**Volume per atom and density of crystals that contain sulfur**

The table below holds 13 crystals that contain sulfur. Its columns give the volume per atom and density. The values come from calculations with PET-OMat-S+D3(BJ) in UPET 0.3.1. The mean atomic mass is not a calculated result. It follows directly from the formula. A caution applies here. The calculations say nothing about whether each crystal can be made. Some are known only on paper.

```
crystal,structure,volume per atom (Å³),density (g/cm³),mean atomic mass (u)
In4TeSe2S,P3m1,30.109,5.356,97
Cd2TeS,I-42d,29.594,5.394,96
Zn3Cd3Te4S2,Pm,28.076,5.461,92
Ca3GeS,Imma,27.586,2.708,45
Bi4Se3SCl4,Pm,27.107,6.364,104
InS,P6_3mc,26.242,4.647,73
Cd3HgS4,Cm,25.409,5.441,83
GaIn3S4,Cm,25.045,4.495,68
Ba4ZrHf3S12,P-1,24.313,5.330,78
Zn3TeSeS,P3m1,23.354,5.152,72
Al8Se5S3,P3m1,23.262,3.154,44
Zr2HfSeS5,P3m1,22.158,4.998,67
Mo4Se3S5,Cm,18.297,5.907,65
```

A larger volume per atom usually means a higher mean atomic mass in this table. The link is a tendency, not an exact one. One exception is Ca3GeS against Ba4ZrHf3S12. Ca3GeS has the larger volume per atom (27.586 Å³ against 24.313 Å³). Yet its mean atomic mass is lower: 45 u against 78 u. For Zn3TeSeS and Al8Se5S3, the volume per atom nearly matches, at 23.354 Å³ and 23.262 Å³. The mean atomic mass clearly does not, at 72 u and 44 u.